# Volume per atom, maximum zone-centre phonon frequency without LO shift and minimum optical phonon frequency of crystals that contain palladium

The table below gives the volume per atom, maximum zone-centre phonon frequency without LO shift and minimum optical phonon frequency for 16 crystals that contain palladium. All numbers come from PBEsol calculations run in the unnamed code.

| crystal | volume per atom (Å³) | max. phonon at Γ, no LO shift (cm⁻¹) | min. optical phonon at Γ (cm⁻¹) |
|---|---|---|---|
| ThPd (Pnma) | 23.543 | 139.77 | 50.42 |
| La2CdPd2 (P4/mbm) | 23.728 | 147.25 | 52.60 |
| InAu2Pd (I-4m2) | 17.045 | 158.46 | 82.68 |
| MnInAgPd (F-43m) | 16.354 | 177.68 | 108.32 |
| AuPd2 (CdI2 type) | 15.372 | 199.13 | 69.82 |
| TlPd5Se (P4/mmm) | 16.398 | 211.09 | 85.42 |
| Na2PdI6 (Fm-3m) | 35.423 | 213.65 | -62.31 |
| PdPt (P4/mmm) | 14.746 | 216.11 | 151.86 |
| ZnPd5Se (P4/mmm) | 15.232 | 230.85 | 87.17 |
| NiPdSi4 (P4/mmm) | 14.421 | 368.46 | 106.24 |
| LuPd4P2 (P4_2/mnm) | 15.391 | 369.38 | 42.95 |
| Ni2Pd3PtSi3 (Amm2) | 12.970 | 404.14 | 82.90 |
| PdSiGe (P4/nmm) | 16.027 | 408.69 | -166.34 |
| BaPdO3 (P6_3/mmc) | 14.469 | 593.61 | -60.34 |
| NiPdO2 (R-3m) | 10.434 | 621.10 | 147.64 |
| CoPdO2 (R-3m) | 10.082 | 687.18 | 161.12 |

Of all crystals in the table, Na2PdI6 has the largest volume per atom, at 35.423 Å³. CoPdO2 has the smallest volume per atom, at 10.082 Å³. When the volume per atom is larger, the maximum zone-centre phonon frequency without LO shift is usually lower. The trend does not hold for PdSiGe and PdPt. PdSiGe has a volume per atom of 16.027 Å³, while PdPt has 14.746 Å³. However, PdSiGe has a maximum zone-centre phonon frequency without LO shift of 408.69 cm⁻¹, which is higher than the 216.11 cm⁻¹ of PdPt. Na2PdI6 and InAu2Pd also do not follow the tendency. Of the two, Na2PdI6 has the larger volume per atom, 35.423 Å³ compared with 17.045 Å³. Its maximum zone-centre phonon frequency without LO shift, however, is higher. It is 213.65 cm⁻¹ for Na2PdI6 and 158.46 cm⁻¹ for InAu2Pd. The 3 crystals that contain oxygen have a mean volume per atom of 11.662 Å³. The other crystals have a mean volume per atom of 18.204 Å³. A similar volume per atom does not mean a similar maximum zone-centre phonon frequency without LO shift. NiPdSi4 and BaPdO3 show this with a volume per atom of 14.421 Å³ and 14.469 Å³, but a maximum zone-centre phonon frequency without LO shift of 368.46 cm⁻¹ and 593.61 cm⁻¹. The phonon frequencies are collected in the table. A frequency below zero in the table is really an imaginary frequency. It tells us that this form of the structure is not stable.